### Results for crystals that contain germanium: Young's modulus, mean nearest-neighbour distance, formation energy and longitudinal speed of sound

Below are the Young's modulus, mean nearest-neighbour distance, formation energy and longitudinal speed of sound of 11 crystals that contain germanium, all calculated with SevenNet-l3i5 in SevenNet 0.13.0.

| crystal | structure | Young's modulus (GPa) | mean nearest-neighbour distance (Å) | formation energy (eV/atom) | longitudinal speed of sound (km/s) |
|---|---|---|---|---|---|
| Cd2Ge2Bi2AsP | P1 | 23 | 2.5586 | 0.048 | 2.77 |
| ZnCu2GeTe4 | Aem2 | 41 | 2.5852 | −0.169 | 3.40 |
| Li2ZnGeSe2S2 | Fmm2 | 42 | 2.3522 | −0.823 | 4.12 |
| Pd4SiGe | Pmc2_1 | 69 | 2.4581 | −0.609 | 4.39 |
| Si3Ge11Sn2 | Pm | 69 | 2.4828 | 0.055 | 4.43 |
| TiNiMo2Ge8 | Pm | 85 | 2.5760 | −0.182 | 4.59 |
| Si5Ge6Pb | Cm | 79 | 2.4470 | 0.093 | 4.78 |
| Zr2ZnNiGe2 | Immm | 127 | 2.6080 | −0.680 | 5.04 |
| LuYSiGeO7 | P1 | 143 | 1.7902 | −2.935 | 6.23 |
| HfGeO4 | Cmmm | 276 | 1.9556 | −2.515 | 6.75 |
| ZrGeO4 | P-42_1m | 246 | 1.9588 | −2.367 | 7.66 |

HfGeO4 has the highest Young's modulus in the table, at 276 GPa, and Cd2Ge2Bi2AsP the lowest, at 23 GPa. Broadly speaking, a crystal with a higher longitudinal speed of sound also has a higher Young's modulus, but the pattern is not strict. Si5Ge6Pb doesn't follow this. Its longitudinal speed of sound is higher than that of TiNiMo2Ge8 (4.78 km/s against 4.59 km/s), yet its Young's modulus, 79 GPa, is lower than the 85 GPa of TiNiMo2Ge8. Averaged over the 3 crystals that contain oxygen, the Young's modulus comes to 222 GPa. For the rest it is 67 GPa.